Using PBE+rVV10L calculations run in VASP, the volume per atom, density, band gap and density of states at the Fermi level were determined for 7 crystals of space group P4mm. The results are shown below.

```
crystal   volume per atom (Å³)  density (g/cm³)  band gap (eV)  DOS at the Fermi level (states/eV per atom)
ZnCrTlFe                  15.8             9.95           0.00                                        0.555
CoBiO3                    11.5             9.10           0.00                                        0.318
ZnCrInFe                  15.1             7.90           0.00                                        0.474
ZnCrGaFe                  13.3             7.59           0.00                                        0.501
CoSbO3                    11.2             6.75           0.00                                        0.401
ZnCrAlFe                  13.2             6.28           0.00                                        0.598
CoAsO3                    10.6             5.67           0.00                                        0.459
```

Among all entries, the highest density is found for ZnCrTlFe and the lowest density for CoAsO3, with values of 9.95 g/cm³ and 5.67 g/cm³ respectively. On the whole, the volume per atom follows the density, with crystals of higher density mostly showing a larger volume per atom. Comparing CoBiO3 with ZnCrGaFe shows a departure from the tendency: CoBiO3 has the higher density (9.10 g/cm³ versus 7.59 g/cm³) but the smaller volume per atom (11.5 Å³ versus 13.3 Å³). Density follows directly from two quantities: the mean atomic mass and the volume per atom. Dividing the first, in u, by the second, in Å³, and multiplying by 1.6605 yields the density in g/cm³. The density increases monotonically along CoAsO3 5.67 g/cm³, CoSbO3 6.75 g/cm³, CoBiO3 9.10 g/cm³, in which one element is replaced by the next heavier member of its group. These calculations do not settle whether every crystal listed can be made, and some of them have so far existed only on paper.